The table below lists 14 crystals that contain nitrogen with their density, minimum optical phonon frequency, shear modulus and formation energy, all calculated with PBEsol in the unnamed plane-wave code.

| crystal | structure | density (g/cm³) | min. optical phonon at Γ (cm⁻¹) | shear modulus (GPa) | formation energy (eV/atom) |
|---|---|---|---|---|---|
| BeInN | Cmce | 5.8 | 48.69 | 51.4 | -0.407 |
| WMoN2 | P-3m1 | 13.0 | 141.72 | 249.4 | -0.498 |
| Y3CuN | Pm-3m | 5.6 | 63.79 | 41.2 | -0.689 |
| TiNbCN | Pmm2 | 6.6 | 134.46 | 122.0 | -0.780 |
| Zr2MoC2N | P3m1 | 7.6 | 122.59 | 169.2 | -0.851 |
| Zr2AsN | P4/mmm | 7.0 | -132.44 | 90.1 | -0.966 |
| Ta3V2N5 | P-6m2 | 12.1 | 96.46 | 253.7 | -1.292 |
| YAlN2 | C2/m | 4.9 | -107.87 | 95.5 | -1.294 |
| Ti2NbMoN4 | Cmmm | 7.2 | -142.10 | 154.4 | -1.323 |
| MgZr2BrN3 | P4/mmm | 5.5 | 42.31 | 68.4 | -1.438 |
| Hf3Ta5N8 | Amm2 | 15.0 | 113.34 | 194.5 | -1.452 |
| ZrTiVN3 | Imm2 | 6.5 | 105.59 | 149.3 | -1.599 |
| Y6ScAlN8 | C2/m | 5.6 | -38.17 | 115.1 | -1.698 |
| YSc4N5 | Immm | 4.8 | 148.72 | 152.5 | -1.982 |

- The extremes of the shear modulus are Ta3V2N5 at 253.7 GPa and Y3CuN at 41.2 GPa.
- There is a tendency for the shear modulus to be higher where the density is higher.
- Compare BeInN with YSc4N5: at 5.8 g/cm³ against 4.8 g/cm³, the density of BeInN is higher, while its shear modulus of 51.4 GPa is lower than the 152.5 GPa of YSc4N5.
- Of these crystals, 3 contain molybdenum. Their mean shear modulus is 191.0 GPa, while the others have a mean of 121.2 GPa.

In the phonon table, a negative frequency stands for an imaginary one. Any imaginary mode means the structure is not stable in this form. Not all of these crystals are necessarily possible to make, and calculations like these cannot decide that. Some exist only on paper.